## Substitution energy and distance to the site's neighbours of aluminium-doped crystals: calculated values

The substitution energy and distance to the site's neighbours of 13 aluminium-doped crystals have been calculated with r2SCAN, using VASP. The results are collected in the following table.

\begin{tabular}{lrrrr}
\hline
crystal & crystal structure & defect & substitution energy (eV) & mean distance to neighbours (Å) \\
\hline
Si5Ge2Sn & P3m1 & Al-doped, cell of 32 atoms & 0.1 & 2.42 \\
PdIrGe & P4/nmm & Al-doped, cell of 24 atoms & -0.6 & 2.49 \\
ZrSiC2 & R3m & Al-doped, cell of 28 atoms & 0.7 & 2.11 \\
ZrPdSn & half-Heusler & Al-doped, cell of 24 atoms & 0.9 & 2.69 \\
In2Pt & antifluorite & Al-doped, cell of 24 atoms & -0.2 & 2.66 \\
MgZnO2 & Cm & Al-doped, cell of 36 atoms & 0.1 & 1.79 \\
InCuO2 & R-3m & Al-doped, cell of 28 atoms & -3.4 & 1.95 \\
Sc3InN4 & C2/m & Al-doped, cell of 32 atoms & -2.3 & 2.17 \\
Ti4Si3Ge & Fmmm & Al-doped, cell of 32 atoms & -0.1 & 2.74 \\
TiSiC2 & P3m1 & Al-doped, cell of 32 atoms & 1.4 & 2.02 \\
NiSi & Pmmn & Al-doped, cell of 32 atoms & -0.4 & 2.42 \\
Cs4Au7Sn2 & R-3m & Al-doped, cell of 26 atoms & -0.1 & 2.60 \\
SiSn2 & Imma & Al-doped, cell of 30 atoms & 0.1 & 2.64 \\
\hline
\end{tabular}

The smallest distance to the site's neighbours was calculated for Al-doped MgZnO2 and the largest for Al-doped Ti4Si3Ge, with values of 1.79 Å and 2.74 Å respectively. No clear relation between the distance to the site's neighbours and the substitution energy is seen in this table. A mean distance to the site's neighbours of 2.59 Å is found for the 4 crystals that contain tin, compared with 2.26 Å for the rest.

Neutral defects are considered throughout, with energies referred to the pure elements as the source and sink of the exchanged atoms.